**Worked example: density of states near the Fermi level and defect formation energy of point defects in crystals that contain silicon**

All the values in the table below come from calculations, not measurements: PBE in GPAW was used to work out the density of states near the Fermi level and defect formation energy of 14 point defects in crystals that contain silicon.

| crystal | crystal structure | defect | DOS within 0.4 eV of the Fermi level (states/eV per atom) | defect formation energy (eV) |
|---|---|---|---|---|
| Si2GeC | P-4m2 | Si-on-Ge antisite, −1% biaxial strain in the (001) plane, cell of 32 atoms | 0.189 | -0.3 |
| Si3Ge4Sn | R3m | Si-on-Sn antisite, cell of 32 atoms | 0.060 | -0.3 |
| Li2CdSiGe2 | R3m | Si vacancy, cell of 23 atoms | 0.239 | 0.3 |
| Ta3NbSi4C8 | P3m1 | Nb-on-Si antisite (site 2 of 4), cell of 48 atoms | 0.225 | 0.6 |
| CoNi3Si8 | Pmmm | Co-on-Si antisite (next to 2 Co, 2 Ni and 6 Si), cell of 24 atoms | 0.379 | 0.8 |
| CoSi2 | I4/mmm | Co interstitial, −1.2% biaxial strain in the (001) plane, cell of 25 atoms | 0.349 | 1.2 |
| Ti2SiGe | Pmmm | Ti vacancy (site 2 of 2), cell of 31 atoms | 0.696 | 1.6 |
| Pd3Pt3Si2Ge | P-62m | Si-on-Pd antisite, cell of 27 atoms | 0.298 | 1.6 |
| Si5Ge2SnC4 | P3m1 | Sn-on-Si antisite (site 3 of 5), cell of 36 atoms | 0.205 | 1.8 |
| Si3GeSn2 | Imm2 | Si interstitial, cell of 31 atoms | 0.169 | 2.1 |
| TaSi2 | P6_222 | Si vacancy, cell of 26 atoms | 0.308 | 2.1 |
| Co2NiSi6 | P-3m1 | Co vacancy, cell of 35 atoms | 0.236 | 2.5 |
| Si4GeSn2C5 | Pm | Sn vacancy (site 2 of 2), cell of 23 atoms | 0.159 | 3.4 |
| Hf6AlSiC4 | P-6m2 | Hf vacancy (site 1 of 3), cell of 35 atoms | 0.275 | 5.3 |

The density of states near the Fermi level ranges from 0.060 states/eV per atom for the Si-on-Sn antisite in Si3Ge4Sn up to 0.696 states/eV per atom for the Ti vacancy in Ti2SiGe. For these crystals, the defect formation energy and the density of states near the Fermi level do not appear to be related in any clear way.

The defect energies are for neutral defects, with atoms exchanged with the pure elements.